### Crystals that contain boron, calculated effective electron mass, Young's modulus and longitudinal speed of sound

We ran GFN1-xTB calculations in tblite 0.8.0 for 10 crystals that contain boron. The table shows the resulting effective electron mass, Young's modulus and longitudinal speed of sound.

```
crystal,structure,electron mass (mₑ),Young's modulus (GPa),longitudinal speed of sound (km/s)
B6SbAsP4,C222,0.5,288,8.71
B3AsN2,Cm,0.6,214,8.66
B2PN,I-42d,0.7,480,12.74
B4P3N,P6_3mc,1.0,385,11.73
B3PN2,Cmc2_1,1.3,557,13.48
B4P3N,Cm,0.6,333,11.15
B6PN5,Cm,1.5,633,14.27
B4PN3,Cm,2.0,552,13.58
AlB3PN3,Cm,1.1,182,9.59
GaB4N5,R3m,2.9,521,11.54
```

Of all entries, B6PN5 has the highest longitudinal speed of sound, 14.27 km/s. B3AsN2 has the lowest one, 8.66 km/s. In this table, longitudinal speed of sound and Young's modulus tend to rise together. Compare B2PN (longitudinal speed of sound 12.74 km/s, Young's modulus 480 GPa) with GaB4N5 (longitudinal speed of sound 11.54 km/s, Young's modulus 521 GPa). Here the crystal with the higher longitudinal speed of sound has the lower Young's modulus.